# Calculated minimum direct gaps of crystals of four elements

Below are 13 crystals of four elements with their minimum direct gaps. We computed them with HSEsol, using VASP. All crystal structures had been relaxed with PBE before these calculations. Unlike the other columns, the mean atomic mass follows directly from the formula. Whether every crystal here can be made is not clear from these calculations. Some are hypothetical.

<table>
<tr><th>crystal</th><th>mean atomic mass (u)</th><th>minimum direct gap (eV)</th></tr>
<tr><td>Sr2TiSi2O8 (P4bm)</td><td>31.33</td><td>5.938</td></tr>
<tr><td>Lu2ScAlO6 (P-6m2)</td><td>51.79</td><td>4.630</td></tr>
<tr><td>Li2TiWO6 (R3)</td><td>34.16</td><td>4.317</td></tr>
<tr><td>ZrTiPb2O6 (Imm2)</td><td>64.95</td><td>4.216</td></tr>
<tr><td>Ba2ZrTiO6 (P4mm)</td><td>50.97</td><td>3.840</td></tr>
<tr><td>Li4SiGeS6 (Cm)</td><td>26.74</td><td>3.558</td></tr>
<tr><td>TiGe2SnO6 (R3m)</td><td>40.78</td><td>2.943</td></tr>
<tr><td>ZrTiSn2O6 (Amm2)</td><td>47.25</td><td>2.694</td></tr>
<tr><td>AlGa3As2P2 (Cm)</td><td>55.99</td><td>1.823</td></tr>
<tr><td>Al3InSb2P2 (Cm)</td><td>62.65</td><td>1.635</td></tr>
<tr><td>ZnCdTeSe (P3m1)</td><td>96.09</td><td>1.383</td></tr>
<tr><td>AlInSbAs (Pmm2)</td><td>84.62</td><td>0.592</td></tr>
<tr><td>Sn2Pb3Se3S2 (R-3m)</td><td>116.01</td><td>0.397</td></tr>
</table>

In most cases, the crystal with the higher mean atomic mass has the smaller minimum direct gap. The trend fails for Lu2ScAlO6 and Li4SiGeS6. Lu2ScAlO6 has the higher mean atomic mass of the two, 51.79 u against 26.74 u. Still, its minimum direct gap is larger, at 4.630 eV against 3.558 eV. Sr2TiSi2O8 has the largest minimum direct gap, at 5.938 eV. Sn2Pb3Se3S2 has the smallest minimum direct gap, at 0.397 eV.